Volume per atom and band gap in a set of crystals that contain tungsten

Here are 6 crystals that contain tungsten. The columns show volume per atom and band gap. These are calculated values. The method is PBE+U, and the program is VASP.

| crystal | volume per atom (Å³) | band gap (eV) |
|---|---|---|
| WSi3O8 (Cmmm) | 8.946 | 0.00 |
| W2MoO9 (Cmmm) | 15.321 | 0.38 |
| WO2 (P4_2/mnm) | 11.303 | 0.00 |
| TiWO4 (Cmmm) | 11.275 | 0.00 |
| WO3 (P6/mmm) | 15.387 | 0.52 |
| WMoO6 (Amm2) | 14.451 | 1.46 |

There is a trend here. Where the volume per atom is larger, the band gap is mostly larger as well. Not every pair fits. W2MoO9 has the larger volume per atom, 15.321 Å³ compared with 14.451 Å³ for WMoO6. Its band gap, 0.38 eV, is smaller than the 1.46 eV of WMoO6. Among these crystals, WO3 has the largest volume per atom. WSi3O8 has the smallest one.